This section collects change in volume per atom and distance to the site's neighbours for 8 iron-doped crystals. The values are results of r2SCAN+rVV10 calculations carried out with the unnamed code.

| crystal | crystal structure | defect | change in volume (%) | mean distance to neighbours (Å) |
|---|---|---|---|---|
| ZnGeN2 | P3m1 | Fe-doped, cell of 36 atoms | −0.32 | 1.9863 |
| VPt3S8 | P-3m1 | Fe-doped, cell of 36 atoms | −1.72 | 2.2968 |
| In2Ni3Se2 | R-3m | Fe-doped, cell of 28 atoms | 1.03 | 2.3233 |
| Cr23C6 | Fm-3m | Fe-doped, cell of 29 atoms | −0.38 | 2.4683 |
| WMo3Te4S4 | P3m1 | Fe-doped, cell of 36 atoms | 0.21 | 2.5649 |
| ZnTe | wurtzite | Fe-doped, cell of 36 atoms | −0.02 | 2.6221 |
| Rh | fcc | Fe-doped, cell of 27 atoms | −0.27 | 2.6568 |
| GeSb2Te4 | R3m | Fe-doped, cell of 28 atoms | −2.92 | 2.8542 |

Of all entries, Fe-doped GeSb2Te4 shows the smallest change in volume per atom, −2.92 %, and Fe-doped In2Ni3Se2 the largest, 1.03 %. No clear connection between the distance to the site's neighbours and the change in volume per atom can be seen in these data.